## Table of Fermi velocity and density of states near the Fermi level: crystals of two elements

For 9 crystals of two elements, Elk calculations at the revPBE level give the Fermi velocity and density of states near the Fermi level shown below. Structural relaxation used a different method, PBEsol. The mean atomic mass is not a calculated result. It follows from the formula.

```
crystal	structure	mean Fermi velocity (×10⁵ m/s)	mean atomic mass (u)	DOS within 0.2 eV of the Fermi level (states/eV per atom)
HfTi	R-3m	3.77	113.2	1.610
Re3Mo	I4/mmm	7.05	163.6	0.791
TiCu	P4/nmm	3.92	55.7	0.601
InBi	Immm	11.60	161.9	0.437
GaNi	CsCl type	7.01	64.2	0.426
Li3Hg	Fm-3m	8.00	55.4	0.410
InSb	Immm	12.37	118.3	0.394
Al2Cu	antifluorite	11.43	39.2	0.276
Ag3Hg	Cu3Au type	13.29	131.1	0.255
```

Density of states near the Fermi level ranges from 0.255 states/eV per atom for Ag3Hg to 1.610 states/eV per atom for HfTi. A higher Fermi velocity tends to go with a lower density of states near the Fermi level. InBi and Li3Hg break the pattern. The Fermi velocity of InBi is higher (11.60 ×10⁵ m/s against 8.00 ×10⁵ m/s), but its density of states near the Fermi level is higher (0.437 states/eV per atom against 0.410 states/eV per atom).